Calculated effective electron mass and effective hole mass of crystals that contain calcium

Calculations with PBE in CP2K provided the effective electron mass and effective hole mass of 14 crystals that contain calcium, which are listed in the table below.

```
crystal,structure,electron mass (mₑ),hole mass (mₑ)
CaZnRh4O8,F-43m,0.682,3.787
CaLi3MnN3,R-3,1.514,2.833
CaRh2O4,spinel,0.990,2.286
Ca2Zr2SO5,Pmn2_1,0.877,1.373
SrCaZr2O6,Cmmm,0.530,1.270
SrCaTi2O6,Amm2,0.707,1.258
BaCaZr2O6,Fm-3m,0.497,1.252
Ca2Br2O,Cmmm,0.336,1.085
CaMgH4,I4_1md,0.956,0.906
Ca2SbBr,P-6m2,0.257,0.781
Ca2NbBiO6,I4/m,0.556,0.472
Ca4SeS3,Pm-3m,0.406,0.466
Ca2SeS,P4/mmm,0.395,0.439
CaZrS3,Pnma,0.438,0.373
```

- The largest effective hole mass in the table belongs to CaZnRh4O8 (3.787 mₑ), the smallest to CaZrS3 (0.373 mₑ).
- For most pairs of crystals, the one with the larger effective electron mass also has the larger effective hole mass.
- CaMgH4 and SrCaZr2O6 run against this tendency. CaMgH4 has the larger effective electron mass of the two (0.956 mₑ and 0.530 mₑ), while its effective hole mass is smaller (0.906 mₑ and 1.270 mₑ).
- The mean effective hole mass is 0.663 mₑ among the 4 crystals that contain sulfur and 1.593 mₑ among the others.